## Ionisation energy and minimum direct gap, calculated for films with (11-20) faces

We calculated ionisation energy and minimum direct gap for 18 films with (11-20) faces with revPBE, running GPAW. The values follow. Before these calculations, all structures had been relaxed with PBEsol.

```
crystal           crystal structure             film  ionisation energy (eV)  minimum direct gap (eV)
Zn4SeS3(11-20)                 P3m1            7.7 Å                     6.0                     2.67
ZnCdTeSe(11-20)                P3m1            8.5 Å                     5.3                     1.75
ZnHgS2(11-20)                  P3m1            7.9 Å                     5.8                     1.69
CdPbSeS(11-20)                  R3m            8.1 Å                     4.8                     1.71
Si2GeSn(11-20)                  R3m  4.1 Å, H-capped                     4.9                     2.12
InBAsP(11-20)                  P3m1            7.4 Å                     4.7                     1.17
ZnSnTeC(11-20)                  R3m            7.6 Å                     4.7                     0.66
CsRbSnF6(11-20)                P3m1            6.2 Å                     7.5                     5.27
In3SbP2(11-20)                 P3m1            8.6 Å                     4.7                     1.16
AlN(11-20)                 wurtzite            7.8 Å                     5.5                     2.83
Ga2InSbP2(11-20)               P3m1            8.1 Å                     4.6                     1.22
Al2GaP3(11-20)                 P3m1            9.7 Å                     5.4                     1.19
Pb2SeS(11-20)                  R-3m            4.3 Å                     4.5                     1.85
Ga2SbAs(11-20)                  R3m            8.3 Å                     4.5                     1.08
MgZn2HgS4(11-20)               P3m1            9.8 Å                     5.9                     1.95
In2AsP(11-20)                  P3m1            8.4 Å                     5.1                     1.49
MgCd2AsP(11-20)                P3m1            4.2 Å                     4.8                     1.02
VInC2(11-20)                    R3m           10.2 Å                     4.0                     0.50
```

Crystals with a higher ionisation energy mostly have a larger minimum direct gap as well. An exception is Al2GaP3(11-20). Its ionisation energy, 5.4 eV, is higher than that of Pb2SeS(11-20), 4.5 eV, but its minimum direct gap, 1.19 eV, is smaller than the 1.85 eV of Pb2SeS(11-20). Averaged over the 5 crystals that contain indium, the ionisation energy is 4.6 eV, against 5.4 eV for the rest. At the ends of the ionisation energy range stand VInC2(11-20), with 4.0 eV, and CsRbSnF6(11-20), with 7.5 eV.